# Crystals that contain actinium: mean nearest-neighbour distance, band gap and density

This table gives the mean nearest-neighbour distance, band gap and density of 8 crystals that contain actinium. The values come from PBEsol calculations run in VASP 6.6.1.

| crystal | mean nearest-neighbour distance (Å) | band gap (eV) | density (g/cm³) |
|---|---|---|---|
| AcN (wurtzite) | 2.518 | 0.0 | 8.258 |
| Ac2ZnSn (Heusler) | 3.420 | 0.0 | 8.601 |
| Ac2ZnHg (Heusler) | 3.388 | 0.0 | 9.988 |
| Ac2ZnPb (Heusler) | 3.452 | 0.0 | 9.527 |
| AcH2 (fluorite) | 2.528 | 0.0 | 7.643 |
| Ac2PH2Br (P-3m1) | 2.681 | 1.3 | 7.334 |
| AcBrO (P4/nmm) | 2.764 | 3.9 | 7.948 |
| AcClO (P4/nmm) | 2.696 | 4.2 | 7.420 |

- As a rule, a higher density comes with a smaller band gap. The trend is clear but not strict.
- AcBrO and AcH2 go against this tendency. AcBrO has the higher density of the two (7.948 g/cm³ against 7.643 g/cm³). Yet its band gap is larger (3.9 eV against 0.0 eV).
- The 3 crystals that contain zinc have a mean density of 9.372 g/cm³. The other crystals have a mean of 7.721 g/cm³.
- Ac2PH2Br and AcClO have nearly the same density, at 7.334 g/cm³ and 7.420 g/cm³. Their values of the band gap differ clearly, at 1.3 eV and 4.2 eV.
- Among these crystals, the density is highest for Ac2ZnHg (9.988 g/cm³). It is lowest for Ac2PH2Br (7.334 g/cm³).

Band gaps calculated with PBEsol are usually smaller than measured ones.